Volume per atom and elastic constant C12 of crystals that contain hafnium from calculation

We report the volume per atom and elastic constant C12 of 15 crystals that contain hafnium. Each value was calculated with SevenNet-0+D3(BJ), as implemented in SevenNet.

<table>
<tr><th>crystal</th><th>structure</th><th>volume per atom (Å³)</th><th>C12 (GPa)</th></tr>
<tr><td>ZrHfS4</td><td>I-4m2</td><td>22.273</td><td>31</td></tr>
<tr><td>HfSeS</td><td>P3m1</td><td>22.480</td><td>34</td></tr>
<tr><td>HfPtSnSe6</td><td>P3m1</td><td>23.451</td><td>36</td></tr>
<tr><td>Hf3Se2S4</td><td>P-3m1</td><td>22.207</td><td>36</td></tr>
<tr><td>HfSn3SeS7</td><td>P3m1</td><td>22.419</td><td>38</td></tr>
<tr><td>HfSi2SnO8</td><td>I-4m2</td><td>10.894</td><td>68</td></tr>
<tr><td>Zr2HfTiSe8</td><td>I-42m</td><td>22.692</td><td>73</td></tr>
<tr><td>ZrHfGe2O8</td><td>I-4m2</td><td>11.873</td><td>86</td></tr>
<tr><td>Zr3HfS8</td><td>I-42m</td><td>20.114</td><td>88</td></tr>
<tr><td>ZrHf2SnS8</td><td>I-42m</td><td>20.202</td><td>94</td></tr>
<tr><td>ZrHfO4</td><td>I-4m2</td><td>14.387</td><td>98</td></tr>
<tr><td>Y4HfGe3O14</td><td>R-3m</td><td>11.722</td><td>128</td></tr>
<tr><td>HfPdGe</td><td>half-Heusler</td><td>18.606</td><td>134</td></tr>
<tr><td>ZrHfGe2O8</td><td>I-4</td><td>10.515</td><td>172</td></tr>
<tr><td>HfSi5N8</td><td>F-43m</td><td>9.157</td><td>275</td></tr>
</table>

The elastic constant C12 is highest for HfSi5N8 (275 GPa) and lowest for ZrHfS4 (31 GPa). Where the volume per atom is larger, the elastic constant C12 is usually lower. The trend does not hold for ZrHf2SnS8 and HfSi2SnO8. Although the volume per atom of ZrHf2SnS8 is larger (20.202 Å³ compared with 10.894 Å³), its elastic constant C12 is higher, at 94 GPa against 68 GPa. For the 5 crystals that contain selenium, the mean elastic constant C12 is 43 GPa. The remaining crystals average 117 GPa.

Such calculations leave open whether each crystal can be prepared. Some of them exist only on paper.